Calculated elastic constant C33, maximum zone-centre phonon frequency without LO shift and elastic constant C11 of crystals that contain tellurium

All entries are calculated values: the elastic constant C33, maximum zone-centre phonon frequency without LO shift and elastic constant C11 of 15 crystals that contain tellurium, computed with PBEsol using CP2K.

```
crystal             C33 (GPa)  max. phonon at Γ, no LO shift (cm⁻¹)  C11 (GPa)
Li2SnPbTe4 (I-4)        28.35                                   331       22.7
AlInTe3 (P6_3/mmc)      95.40                                   305       53.5
AlAgTe2 (P3m1)         120.29                                   283       74.3
Cd3TeSeS (P3m1)         77.96                                   266       71.2
Ta2Te5 (I4/mmm)         37.05                                   242       61.8
Sc2GeTe4 (I-4m2)       121.72                                   225      135.2
TaNbTe8 (P422)          98.40                                   222       83.1
Pb4TeSeS2 (P3m1)        20.30                                   193       46.6
ZnTe (wurtzite)         99.98                                   186       84.4
Cd4HgTe5 (R3m)          69.09                                   161       65.6
CdPbTeSe (R3m)          75.36                                   130       80.9
GeSnTeSe (P4/mmm)      151.70                                   117       92.3
GePbTeSe (P4/mmm)      148.07                                   113       88.0
CdPbTe2 (R-3m)          69.77                                   112       75.1
SnPb4Te5 (I4/mmm)      121.10                                   109       77.5
```

Elastic constant C33 and elastic constant C11 are positively correlated in this set: crystals whose elastic constant C33 is higher mostly have a higher elastic constant C11. This does not apply to every pair. AlInTe3 has a higher elastic constant C33 than CdPbTe2 (95.40 GPa and 69.77 GPa) and nevertheless a lower elastic constant C11 (53.5 GPa and 75.1 GPa).

Separating the 3 crystals that contain germanium from the others gives mean elastic constants C11 of 105.2 GPa and 66.4 GPa, respectively. The highest elastic constant C11 in the table belongs to Sc2GeTe4 (135.2 GPa), the lowest elastic constant C11 to Li2SnPbTe4 (22.7 GPa).